I ran PET-MAD-S 1.6 calculations in UPET 0.3.1 for 9 crystals of three elements and collected their elastic constant C44, shear modulus, longitudinal speed of sound and elastic constant C13 in the table below.

```
crystal              C44 (GPa)  shear modulus (GPa)  longitudinal speed of sound (km/s)  C13 (GPa)
Nb3Al3C5 (P6_3/mmc)     160.54                135.2                                8.33      114.6
Zr6CN3 (R3)             112.49                115.4                                6.93      100.1
Li8SnO6 (P6_3cm)         50.17                 43.2                                6.64       44.9
Mg5TeS4 (I-4m2)          29.69                 20.3                                5.60       45.6
Al4SbAs3 (P3m1)          29.72                 35.4                                5.37       30.6
ZnGeSe2 (R-3m)           32.30                 33.3                                4.38       45.3
Si3Ge5Pb2 (I-4m2)        38.57                 31.6                                4.27       44.7
K2PtF4 (P4/mmm)          11.45                 12.6                                3.04       16.1
GeSnPb2 (R3m)            13.84                 15.7                                2.94       26.8
```

On the whole, the longitudinal speed of sound is higher where the shear modulus is higher. An exception is ZnGeSe2: its shear modulus is higher than that of Mg5TeS4 (33.3 GPa against 20.3 GPa), yet its longitudinal speed of sound is lower (4.38 km/s against 5.60 km/s).